## Computed mean nearest-neighbour distance and maximum atomic spin moment of crystals that contain cobalt

The following table holds the mean nearest-neighbour distance and maximum atomic spin moment of 10 crystals that contain cobalt. All values come from calculations with PBEsol in Quantum ESPRESSO.

| crystal | structure | mean nearest-neighbour distance (Å) | max. spin moment of an atom (μB) |
|---|---|---|---|
| ZnCoO3 | R-3 | 1.8776 | 0.656 |
| Co3CuPd4O8 | R-3m | 1.9142 | 0.652 |
| CoRh2O4 | spinel | 1.9710 | 2.202 |
| CoCl3 | ReO3 type | 2.2779 | 1.795 |
| VCo6Si3Ge3 | P6mm | 2.3527 | 0.533 |
| Co2Cu | P-3m1 | 2.4343 | 1.665 |
| YCo4Ni | Cmmm | 2.4462 | 1.583 |
| Fe2Co6Ni6PdPt | I-42m | 2.4653 | 2.630 |
| InFeCo2 | Heusler | 2.5503 | 2.863 |
| FeCoPt | Imm2 | 2.5511 | 2.755 |

Among the crystals, FeCoPt reaches the largest mean nearest-neighbour distance with 2.5511 Å, while ZnCoO3 shows the smallest mean nearest-neighbour distance with 1.8776 Å. Sorting by maximum atomic spin moment, we find that the mean nearest-neighbour distance mostly rises along with it. CoRh2O4 departs from this tendency. Its maximum atomic spin moment is larger than that of YCo4Ni (2.202 μB against 1.583 μB), but its mean nearest-neighbour distance is smaller (1.9710 Å against 2.4462 Å). A further exception appears for ZnCoO3 and VCo6Si3Ge3. Although ZnCoO3 has the larger maximum atomic spin moment, with 0.656 μB against 0.533 μB for VCo6Si3Ge3, the calculation gives ZnCoO3 a mean nearest-neighbour distance of 1.8776 Å, which is smaller than the 2.3527 Å of VCo6Si3Ge3.